The table below lists the mean nearest-neighbour distance and phonon-limited resistivity at 300 K of 8 crystals of space group I-4m2, all calculated with PBEsol in the unnamed plane-wave code.

```
crystal    mean nearest-neighbour distance (Å)  resistivity from phonons at 300 K (μΩ cm)
Ti4CN2                                  2.0583                                      38.38
Hf2NbAlN4                               2.1043                                      25.76
Zr2HfAlN4                               2.1340                                      15.09
Nb4CN2                                  2.1518                                      37.42
TiTa2NbC4                               2.1912                                      16.99
HfTaNb2C4                               2.2315                                      21.32
Zr4CN2                                  2.2461                                      40.12
ZrPtRuSi2                               2.4708                                      19.66
```

No clear tendency links the mean nearest-neighbour distances to the phonon-limited resistivities at 300 K of these crystals. The largest mean nearest-neighbour distance in the table belongs to ZrPtRuSi2, at 2.4708 Å, and the smallest to Ti4CN2, at 2.0583 Å.